Calculations with PBEsol, performed in Quantum ESPRESSO 7.5, provide the degree of spin polarisation near the Fermi level, net spin moment per atom, formation energy and density of states near the Fermi level of 9 crystals of space group I4mm, which are shown in the table.

| crystal | degree of spin polarisation (%) | net moment per atom (μB) | formation energy (eV/atom) | DOS within 0.2 eV of the Fermi level (states/eV per atom) |
|---|---|---|---|---|
| TiNbCu3 | 1 | 0.0 | 0.002 | 0.6 |
| ScInNiO4 | 41 | 0.1 | −1.689 | 0.3 |
| HfRuPb2O6 | 86 | 0.2 | −1.803 | 0.3 |
| Hf2Ti2CrN5 | 12 | 0.2 | −1.650 | 0.4 |
| AlCoPt | 55 | 0.3 | −0.448 | 1.1 |
| AlCoNi | 59 | 0.3 | −0.275 | 1.4 |
| BaHfFeO4 | 64 | 0.3 | −2.477 | 0.3 |
| SrMnOsO4 | 6 | 0.7 | −1.439 | 0.4 |
| Fe2Co2Ni | 76 | 1.9 | 0.063 | 1.3 |

A higher density of states near the Fermi level usually goes together with a higher formation energy in this table. A case that does not fit is that of AlCoPt and TiNbCu3. The density of states near the Fermi level is 1.1 states/eV per atom for AlCoPt and 0.6 states/eV per atom for TiNbCu3, and the formation energy is −0.448 eV/atom and 0.002 eV/atom, so the crystal with the higher density of states near the Fermi level here has the lower formation energy. Averaged over the 3 crystals that contain cobalt, the density of states near the Fermi level is 1.3 states/eV per atom. For the remaining crystals the mean is 0.4 states/eV per atom.

Not all of these crystals are necessarily obtainable in practice, since calculations like these cannot show that, and some exist only on paper.